Computed density of states near the Fermi level, mean nearest-neighbour distance and formation energy across crystals that contain zirconium

Calculated density of states near the Fermi level, mean nearest-neighbour distance and formation energy are given for 9 crystals that contain zirconium, using optB88-vdW as implemented in CP2K. Mean atomic masses follow directly from the chemical formulae and were not computed.

```
crystal      structure  DOS within 0.2 eV of the Fermi level (states/eV per atom)  mean nearest-neighbour distance (Å)  formation energy (eV/atom)  mean atomic mass (u)
Zr2TiN3          P-3m1                                                       0.36                                2.234                       -1.94                  45.4
ZrN          rock salt                                                       0.34                                2.307                       -2.02                  52.6
ZrSi              Cmmm                                                       0.45                                2.739                       -0.51                  59.7
ZrMoC           I4_1md                                                       0.59                                2.103                       -0.37                  66.4
Zr3NbSi2Ge2         Pm                                                       0.45                                2.650                       -0.63                  71.0
ZrHfMo2Si4        Pmm2                                                       0.71                                2.609                       -0.24                  71.7
ZrHfCN            P3m1                                                       0.31                                2.295                       -1.47                  73.9
ZrHfSi2Ge2          C2                                                       0.34                                2.714                       -0.41                  78.5
ZrWSe4            P2/m                                                       0.58                                2.616                       -0.79                  98.5
```

The data show a tendency for density of states near the Fermi level to be higher where formation energy is higher. This does not hold for ZrHfSi2Ge2 and ZrWSe4: ZrHfSi2Ge2 has the higher formation energy (-0.41 eV/atom against -0.79 eV/atom), but its density of states near the Fermi level is lower (0.34 states/eV per atom against 0.58 states/eV per atom). Among all entries, ZrHfMo2Si4 has the highest density of states near the Fermi level at 0.71 states/eV per atom, while ZrHfCN has the lowest at 0.31 states/eV per atom. Crystals that contain nitrogen (3 in total) have a mean density of states near the Fermi level of 0.34 states/eV per atom, against 0.52 states/eV per atom for the others.